Band gaps in crystals that contain oxygen

With optB88-vdW in VASP 6.6.1, we calculate the band gaps of 9 crystals that contain oxygen and list them below. The calculations start from crystal structures that PBE has already relaxed. The formula fixes the mean atomic mass, so no calculation enters it.

| crystal | structure | mean atomic mass (u) | band gap (eV) |
|---|---|---|---|
| LiTiO2 | I4_1/amd | 22 | 0.0 |
| Fe2O3 | I4/mmm | 32 | 0.0 |
| GeO2 | P3_121 | 35 | 3.0 |
| LuAl3O6 | R3 | 35 | 5.1 |
| NbSbO5 | Cc | 42 | 2.1 |
| TiWO5 | Pmm2 | 45 | 0.2 |
| Sr2HfTiO6 | P4/mmm | 50 | 1.8 |
| LaInPdO4 | I4mm | 61 | 0.0 |
| InAgO | P-42m | 80 | 0.0 |

The mean atomic mass does not follow the band gap in any clear way across these crystals.